## Crystals of two elements: Sommerfeld coefficient and maximum lasting d-shell moment

For this table we took 12 crystals of two elements and ran PBEsol+DMFT calculations in w2dynamics 1.1.5 on the bands of Quantum ESPRESSO 7.5 to get their Sommerfeld coefficient and maximum lasting d-shell moment. Before any of this, the crystal structures had been relaxed with r2SCAN. The calculations assume a paramagnet at 600 K.

| crystal | structure | Sommerfeld coefficient γ (mJ/(K²·mol of atoms)) | max. lasting moment of a d shell (μB) |
|---|---|---|---|
| Cr2Al | I4/mmm | 3.28 | 0.275 |
| VS | WC type | 2.76 | 0.301 |
| Ba3Co | Cmmm | 4.45 | 0.585 |
| TaRu3 | Cu3Au type | 2.90 | 0.139 |
| TiHg | P4/nmm | 4.79 | 0.408 |
| Pd4Mo | I4/m | 2.41 | 0.366 |
| FeSi2 | fluorite | 3.28 | 0.289 |
| WMo | P4/nmm | 1.44 | 0.039 |
| VCo3 | Cu3Au type | 2.93 | 0.215 |
| Co3C | R-3c | 11.30 | 0.493 |
| IrRu3 | P6_3/mmc | 2.08 | 0.094 |
| Rh2Ru | Immm | 2.59 | 0.155 |

There was a rough trend: a larger maximum lasting d-shell moment tended to come with a larger Sommerfeld coefficient. An exception we marked was Pd4Mo. Its maximum lasting d-shell moment of 0.366 μB was larger than the 0.215 μB of VCo3, but its Sommerfeld coefficient of 2.41 mJ/(K²·mol of atoms) came out smaller than the 2.93 mJ/(K²·mol of atoms) of VCo3. We saw the same thing again with VS and Cr2Al. Of the two, VS had the larger maximum lasting d-shell moment (0.301 μB versus 0.275 μB), and still it had the smaller Sommerfeld coefficient, 2.76 mJ/(K²·mol of atoms) versus 3.28 mJ/(K²·mol of atoms). We grouped together the 3 crystals that contain cobalt. Their maximum lasting d-shell moment averaged 0.431 μB, while the other crystals averaged 0.230 μB.